For 8 sheets that contain tellurium, the electron affinity and band gap were computed at the vdW-DF-C09 level with SIESTA 5.4.2. The table gives the results.

```
crystal           form  electron affinity (eV)  band gap (eV)
GeTe      single layer                    3.45          0.793
MoTe2         3 layers                    4.06          0.827
GeBi2Te4  single layer                    4.17          1.069
BiSbTe3   single layer                    4.29          0.923
SnBi2Te4  single layer                    4.29          0.874
Bi2Te3    single layer                    4.30          1.071
PbBi2Te4  single layer                    4.31          1.128
SrBi2Te4  single layer                    4.36          1.278
```

No crystal in the table exceeds the band gap of SrBi2Te4, and none falls below that of GeTe. In most pairs of crystals, the one with the larger electron affinity also has the larger band gap. SnBi2Te4 and GeBi2Te4 go against this tendency. SnBi2Te4 has the larger electron affinity (4.29 eV against 4.17 eV), yet its band gap, 0.874 eV, is smaller than that of GeBi2Te4, 1.069 eV. With electron affinities of 4.29 eV and 4.30 eV, SnBi2Te4 and Bi2Te3 are close in electron affinity. Their band gaps differ clearly, at 0.874 eV and 1.071 eV.